Point defects in crystals that contain nitrogen: distance to the site's neighbours and gap between filled and empty levels

The table lists distance to the site's neighbours and gap between filled and empty levels for 8 point defects in crystals that contain nitrogen, calculated with r2SCANh in the unnamed plane-wave code.

```
crystal	crystal structure	defect	mean distance to neighbours (Å)	gap between filled and empty levels (eV)
AgBC4N4	P-43m	As-doped, cell of 40 atoms	1.64	4.65
Ca2NiN2	I4/mmm	O-doped, cell of 30 atoms	1.86	1.50
Si2N2O	Cmc2_1	Mo-doped, cell of 60 atoms	1.93	2.91
Zn2PN3	Cmc2_1	25% Sb	1.95	3.04
Si3N4	P6_3/m	16.7% Nb	1.97	0.00
TaNO	C2/m	Bi-doped, cell of 48 atoms	2.18	2.37
ScN	rock salt	Y-doped, cell of 54 atoms	2.32	0.92
AlN	wurtzite	Br-doped, cell of 72 atoms	2.45	0.25
```

As a rule, though not without exceptions, the distance to the site's neighbours is smaller for crystals whose gap between filled and empty levels is larger. The tendency does not hold for Zn2PN3 with 25% Sb and O-doped Ca2NiN2. Although the gap between filled and empty levels of Zn2PN3 with 25% Sb is larger (3.04 eV compared with 1.50 eV), its distance to the site's neighbours of 1.95 Å is larger than the 1.86 Å of O-doped Ca2NiN2. The gap between filled and empty levels ranges from 0.00 eV for Si3N4 with 16.7% Nb to 4.65 eV for As-doped AgBC4N4.